The table below lists the Fermi velocity and elastic constant C12 of 11 crystals of space group F-43m, all calculated with PBE in VASP 6.6.1.

| crystal | mean Fermi velocity (×10⁵ m/s) | C12 (GPa) |
|---|---|---|
| GaAg2Pt | 10.16 | 127.10 |
| LiMgCdPd | 9.27 | 61.06 |
| Li2InPt | 8.59 | 68.29 |
| Li2PtSb | 8.12 | 73.00 |
| AlNiCu2 | 8.01 | 145.90 |
| Ni2CuSn | 5.98 | 148.33 |
| ZnRhIrGe | 3.69 | 181.68 |
| MnAlCoSi | 3.12 | 138.38 |
| TaMnAlNi | 2.91 | 175.66 |
| AlNiAgRu | 2.56 | 155.79 |
| MnGaFePt | 1.84 | 166.36 |

A higher Fermi velocity mostly goes together with a lower elastic constant C12 in this table, although some crystals depart from this. The tendency does not hold for ZnRhIrGe and AlNiAgRu. Here the crystal with the higher Fermi velocity, ZnRhIrGe (3.69 ×10⁵ m/s against 2.56 ×10⁵ m/s), has the higher elastic constant C12: 181.68 GPa against 155.79 GPa. GaAg2Pt and Li2InPt also do not follow the tendency. With 10.16 ×10⁵ m/s, the Fermi velocity of GaAg2Pt is higher than the 8.59 ×10⁵ m/s of Li2InPt, while the elastic constant C12 of GaAg2Pt, 127.10 GPa, is higher than that of Li2InPt, 68.29 GPa. The elastic constant C12 spans a range from 61.06 GPa for LiMgCdPd up to 181.68 GPa for ZnRhIrGe.